For 14 sheets that contain aluminium I computed the band gap and ionisation energy using PBE as implemented in GPAW 26.7.0. The values are collected below.

```
crystal,band gap (eV),ionisation energy (eV)
AlCl3,5.49,7.96
AlB3N4,4.08,5.59
AlHO2,3.55,5.80
AlP,2.29,5.35
AlGa2Se2S,2.18,5.96
Al2GaSe2S,2.11,5.92
AlSe,2.02,5.84
Al3Se2S,2.01,5.94
Al4Se3S,2.00,5.90
AlAs,1.24,5.21
AlSb,0.63,5.00
Al2PBr,0.48,4.95
AlGaIn2Te2Se2,0.47,5.01
AlInCdTe4,0.19,4.50
```

The band gap ranges from 0.19 eV for AlInCdTe4 to 5.49 eV for AlCl3. There is a tendency for the band gap to be larger in crystals whose ionisation energy is higher, but it does not hold for every pair. Compare Al3Se2S with AlB3N4: the first has the higher ionisation energy (5.94 eV against 5.59 eV) and still the smaller band gap (2.01 eV against 4.08 eV).